**Fermi velocity and net spin moment per atom for a set of crystals of space group P-6m2**

The table lists the Fermi velocity and net spin moment per atom of 11 crystals of space group P-6m2. All values were calculated with rSCAN in VASP 6.6.1. The structures come from an earlier relaxation with PBE.

| crystal | mean Fermi velocity (×10⁵ m/s) | net moment per atom (μB) |
|---|---|---|
| CoAg3 | 6.40 | 0.476 |
| Mn2CoPd | 6.13 | 2.449 |
| CoCu3 | 5.54 | 0.461 |
| CoRhRu2 | 4.18 | 0.370 |
| Co3Rh | 3.67 | 1.552 |
| CoRu2Mo | 3.63 | 0.548 |
| Co3Pd | 3.55 | 1.492 |
| CoNiRu2 | 3.50 | 0.223 |
| CoNi2Pd | 3.18 | 0.922 |
| Fe2CoPd | 2.61 | 2.012 |
| Fe2TeSe | 1.58 | 0.000 |

Sorted by net spin moment per atom, the crystals show no orderly pattern in their Fermi velocities. At one end of the net spin moment per atom column stands Mn2CoPd with 2.449 μB. At the other end stands Fe2TeSe with 0.000 μB.